**Crystals of space group Pm-3m: band gap, density and lattice parameter a**

For 8 crystals of space group Pm-3m, the band gap, density and lattice parameter a were calculated with r2SCAN+D4 using the unnamed plane-wave code, and the results are collected in the table below. No calculation was needed for the mean atomic mass, which is obtained from the formula.

| crystal | mean atomic mass (u) | band gap (eV) | density (g/cm³) | a (Å) |
|---|---|---|---|---|
| NaLi3H4 | 6.0 | 4.10 | 1.0 | 4.2557 |
| Na3LiH4 | 10.0 | 4.13 | 1.3 | 4.6330 |
| NaLi3F4 | 15.0 | 9.00 | 2.7 | 4.1955 |
| Na3LiF4 | 19.0 | 7.68 | 2.8 | 4.4805 |
| Mg3ZnO4 | 25.3 | 3.10 | 4.5 | 4.2116 |
| SrCa3O4 | 34.0 | 3.89 | 3.9 | 4.8905 |
| Na3SI | 45.6 | 3.17 | 2.6 | 5.2629 |
| Sr3CaO4 | 45.9 | 3.82 | 4.7 | 5.0707 |

Of the crystals in the table, Na3SI has the largest lattice parameter a (5.2629 Å) and NaLi3F4 the smallest lattice parameter a (4.1955 Å). On the whole, the lattice parameter a is larger where the mean atomic mass is higher.

Mg3ZnO4 and Na3LiH4 go against this tendency. The mean atomic mass is higher for Mg3ZnO4 (25.3 u) than for Na3LiH4 (10.0 u), whereas the lattice parameter a of Mg3ZnO4, 4.2116 Å, is smaller than that of Na3LiH4, 4.6330 Å. The mean lattice parameter a is 4.3912 Å among the 4 crystals that contain lithium and 4.8589 Å among the remainder.